**Results for point defects in crystals that contain oxygen: distance to the site's neighbours and maximum gap near the Fermi level**

Below are distance to the site's neighbours and maximum gap near the Fermi level for 13 point defects in crystals that contain oxygen, as obtained from calculations with PBE in SIESTA.

| crystal | crystal structure | defect | mean distance to neighbours (Å) | max. gap near the Fermi level (eV) |
|---|---|---|---|---|
| SiO2 | C2 | H-doped, cell of 24 atoms | 1.70 | 3.296 |
| CsReO4 | I4_1/amd | Mo-doped, cell of 24 atoms | 1.79 | 3.957 |
| TiO2 | Fd-3m | Ga-doped, cell of 24 atoms | 1.85 | 3.363 |
| TaNbO5 | Pm | W-doped, cell of 28 atoms | 1.96 | 1.385 |
| InGaZnO4 | R3m | N-doped, cell of 28 atoms | 2.01 | 0.520 |
| HfO2 | P4_2/nmc | 6.25% F | 2.15 | 4.481 |
| HfSnPb2O6 | Amm2 | 16.7% N | 2.19 | 1.209 |
| Zn6CdO7 | C2/m | 7.14% N | 2.20 | 0.314 |
| Ca4P2O | I4/mmm | N-doped, cell of 35 atoms | 2.27 | 1.250 |
| CdO | rock salt | H-doped, cell of 32 atoms | 2.43 | 0.452 |
| Y2O3 | R-3c | La-doped, cell of 30 atoms | 2.45 | 4.272 |
| Na3ClO | Pm-3m | 25% P | 2.60 | 1.157 |
| Li3ClO | Pm-3m | Se-doped, cell of 40 atoms | 2.75 | 4.334 |

The largest distance to the site's neighbours in the table belongs to Se-doped Li3ClO (2.75 Å), the smallest to H-doped SiO2 (1.70 Å). In this table, distance to the site's neighbours and maximum gap near the Fermi level appear unrelated. With almost equal distance to the site's neighbours values, 2.15 Å for HfO2 with 6.25% F and 2.19 Å for HfSnPb2O6 with 16.7% N, the two differ clearly in maximum gap near the Fermi level: 4.481 eV against 1.209 eV.